For 6 crystals that contain oxygen, the mean nearest-neighbour distance and effective electron mass were calculated with PBEsol+U, using SIESTA 5.4.2. The values are collected below. The column for mean atomic mass is taken from the formula alone.

```json
[
  {"crystal": "CrAgMoBiO8", "structure": "I-4", "mean nearest-neighbour distance (Å)": 1.8451, "electron mass (mₑ)": 1.632, "mean atomic mass (u)": 49},
  {"crystal": "NaReO4", "structure": "I4_1/a", "mean nearest-neighbour distance (Å)": 1.8672, "electron mass (mₑ)": 2.916, "mean atomic mass (u)": 46},
  {"crystal": "AgReO4", "structure": "I4_1/a", "mean nearest-neighbour distance (Å)": 1.8693, "electron mass (mₑ)": 0.963, "mean atomic mass (u)": 60},
  {"crystal": "MgTiO3", "structure": "R3m", "mean nearest-neighbour distance (Å)": 1.9042, "electron mass (mₑ)": 0.396, "mean atomic mass (u)": 24},
  {"crystal": "MgTiO3", "structure": "P4mm", "mean nearest-neighbour distance (Å)": 1.9068, "electron mass (mₑ)": 0.485, "mean atomic mass (u)": 24},
  {"crystal": "HfNiBi2O6", "structure": "R3", "mean nearest-neighbour distance (Å)": 2.1142, "electron mass (mₑ)": 0.642, "mean atomic mass (u)": 75}
]
```

The effective electron mass ranges from 0.396 mₑ for MgTiO3 (R3m) up to 2.916 mₑ for NaReO4. The mean nearest-neighbour distance and the effective electron mass tend to run against each other. A larger mean nearest-neighbour distance usually comes with a smaller effective electron mass.

HfNiBi2O6 and MgTiO3 (R3m) go the other way. Although the mean nearest-neighbour distance of HfNiBi2O6 is larger (2.1142 Å versus 1.9042 Å), its effective electron mass of 0.642 mₑ is larger than the 0.396 mₑ found for MgTiO3 (R3m). A similar mean nearest-neighbour distance does not mean a similar effective electron mass: NaReO4 and AgReO4 have mean nearest-neighbour distances of 1.8672 Å and 1.8693 Å but effective electron masses of 2.916 mₑ and 0.963 mₑ.